Calculated formation energy, volume per atom and density of crystals that contain bismuth

For 10 crystals that contain bismuth, the formation energy, volume per atom and density were calculated with PBEsol in VASP. The values are given below.

| crystal | formation energy (eV/atom) | volume per atom (Å³) | density (g/cm³) |
|---|---|---|---|
| BiPO4 (P2_1/c) | −2.043 | 12.3 | 6.8 |
| LiCr4BiO8 (I-4m2) | −1.861 | 11.1 | 5.9 |
| Cs2AgBiCl6 (P4/mmm) | −1.329 | 31.4 | 4.2 |
| MnCoBi2O6 (P4mm) | −1.299 | 11.4 | 9.2 |
| Sc2BiP (R-3m) | −1.118 | 21.7 | 6.3 |
| SrCaHg4Bi4 (P2/m) | −0.389 | 27.6 | 10.6 |
| InBiSe (P3m1) | −0.150 | 27.2 | 8.2 |
| NaBi2 (cubic Laves) | −0.137 | 33.5 | 7.3 |
| Bi2Sb (C2/m) | 0.008 | 32.9 | 9.1 |
| SnBi3 (R-3m) | 0.025 | 31.9 | 9.7 |

Volume per atom: maximum for NaBi2 (33.5 Å³), minimum for LiCr4BiO8 (11.1 Å³). A larger volume per atom tends to go with a higher formation energy, though not in every case. Cs2AgBiCl6 and Sc2BiP run against this. Cs2AgBiCl6 has the larger volume per atom (31.4 Å³ against 21.7 Å³), but its formation energy, −1.329 eV/atom, is lower than the −1.118 eV/atom of Sc2BiP. NaBi2 and SnBi3 likewise depart from the tendency. The volume per atom of NaBi2 is larger (33.5 Å³ against 31.9 Å³), but its formation energy, at −0.137 eV/atom, is lower than the 0.025 eV/atom of SnBi3. A clear difference in the formation energy (−1.329 eV/atom against 0.025 eV/atom) is found between Cs2AgBiCl6 and SnBi3, despite almost equal volumes per atom (31.4 Å³ against 31.9 Å³).